Numerical results for crystals that contain arsenic: mean nearest-neighbour distance, formation energy and maximum zone-centre phonon frequency without LO shift

The following table holds the mean nearest-neighbour distance, formation energy and maximum zone-centre phonon frequency without LO shift of 9 crystals that contain arsenic. The values come from calculations in UPET with PET-OMAD-S.

| crystal | mean nearest-neighbour distance (Å) | formation energy (eV/atom) | max. phonon at Γ, no LO shift (cm⁻¹) |
|---|---|---|---|
| Al2In4Sb2AsP3 (Cm) | 2.5154 | -0.2095 | 407.9 |
| Na3As (P6_3/mmc) | 2.9428 | -0.4015 | 207.1 |
| Al4SbAsP2 (Pmm2) | 2.4318 | -0.3867 | 398.2 |
| In2BAsP2 (I-4m2) | 2.3281 | 0.0791 | 585.2 |
| Ga5As2PN2 (R3m) | 2.1507 | -0.1683 | 604.9 |
| In5As2P3 (Cm) | 2.5633 | -0.1988 | 321.8 |
| AlGa6Sb2As5 (Cm) | 2.4782 | -0.2531 | 345.9 |
| Mg2CdAsP (P3m1) | 2.6526 | -0.4382 | 298.0 |
| GaInAs2N4 (P3m1) | 2.0066 | 0.3584 | 578.0 |

The formation energy is highest for GaInAs2N4, at 0.3584 eV/atom, and lowest for Mg2CdAsP, at -0.4382 eV/atom. Across the table, the formation energy mostly decreases as the mean nearest-neighbour distance increases. The tendency does not hold for In5As2P3 compared with Al4SbAsP2. Although the mean nearest-neighbour distance of In5As2P3 is larger, at 2.5633 Å against 2.4318 Å, its formation energy of -0.1988 eV/atom is higher than the -0.3867 eV/atom of Al4SbAsP2. The 4 crystals that contain indium have a mean formation energy of 0.0073 eV/atom, the others a mean of -0.3296 eV/atom.